**Table of maximum atomic spin moment and mean nearest-neighbour distance for sheets that contain vanadium**

Calculated values of the maximum atomic spin moment and mean nearest-neighbour distance follow for 10 sheets that contain vanadium. The method is PBE, and the program is GPAW.

| crystal | max. spin moment of an atom (μB) | mean nearest-neighbour distance (Å) |
|---|---|---|
| VMoS4 | 0.59 | 2.3775 |
| VWTeSe3 | 0.66 | 2.5553 |
| ZrTiV2S8 | 0.98 | 2.4070 |
| ZrVSe2S2 | 1.10 | 2.4878 |
| NbVSe2S2 | 1.11 | 2.4484 |
| Zr2VSe6 | 1.17 | 2.6101 |
| Nb3VSe4S4 | 1.30 | 2.4796 |
| VSiSnC | 1.85 | 2.1084 |
| V2BrClO2 | 1.86 | 2.1297 |
| VCrBr6 | 2.80 | 2.5257 |

For these crystals, the mean nearest-neighbour distance gives no clear indication of the maximum atomic spin moment.